Calculated density and elastic constant C12 for crystals that contain calcium

Here we have 9 crystals that contain calcium, and for each of them the density and elastic constant C12 as calculated with rigid-ion Morse. The calculations were run in LAMMPS 22 Jul 2025.

```
crystal      structure  density (g/cm³)  C12 (GPa)
BaCaSn2O6       P4/mmm            6.291       96.6
Ba7CaZr8O24      Pm-3m            5.982       82.4
Ca3Zn2O5          R-3m            4.684      113.3
Sr2CaTi2O7        I4mm            4.596       95.3
CaCr4CoO8        F-43m            4.517      151.7
CaZnO2           P-6m2            3.970      143.6
CaTiAl2O6       P4/mmm            3.953      204.2
CaO          rock salt            3.421       45.6
Ca3MgO4         P4/mmm            3.384      109.5
```

If we set the elastic constant C12 against the density, no clear pattern emerges for these crystals.